The values in the following table are elastic constant C12, elastic constant C33 and minimum optical phonon frequency for 13 crystals that contain antimony, all computed with SevenNet-0 in SevenNet.

\begin{tabular}{lrrrr}
\hline
crystal & structure & C12 (GPa) & C33 (GPa) & min. optical phonon at Γ (cm⁻¹) \\
\hline
Li16Sb2N8O & R-3 & 37.0 & 109.7 & 117 \\
Al4SbAsP2 & P-42m & 58.9 & 108.5 & 93 \\
Al2SbAs & R3m & 39.5 & 99.5 & 68 \\
Ti2CoRuSb2 & R3m & 106.7 & 149.3 & 66 \\
CuSbSO & R3m & 123.2 & 40.5 & 55 \\
GaFeSb2O6 & R3 & 63.5 & 82.7 & 54 \\
MnCr2Sb3 & P-3m1 & 65.2 & 98.1 & 54 \\
Ga5SbP4 & I-4m2 & 42.8 & 93.5 & 48 \\
GaIn2Sb2As & P3m1 & 29.7 & 61.4 & 37 \\
In7Ni4Sb & R3m & 63.4 & 100.2 & 35 \\
Ga7Sb2P5 & R3m & 44.5 & 107.5 & 26 \\
Au5HgSbO6 & P-31c & 101.6 & 169.7 & -29 \\
In2SbP & P4/mmm & 55.8 & 116.7 & -88 \\
\hline
\end{tabular}

Li16Sb2N8O has the highest minimum optical phonon frequency here, at 117 cm⁻¹, and In2SbP the lowest, at -88 cm⁻¹. Sorting by minimum optical phonon frequency does not bring the elastic constants C33 into any recognisable order.

When the table shows a phonon frequency below zero, it should be read as imaginary. That points to a structure that is not stable as it stands in this form. Calculations of this kind do not show whether all of these crystals can be made. Some of them exist only on paper.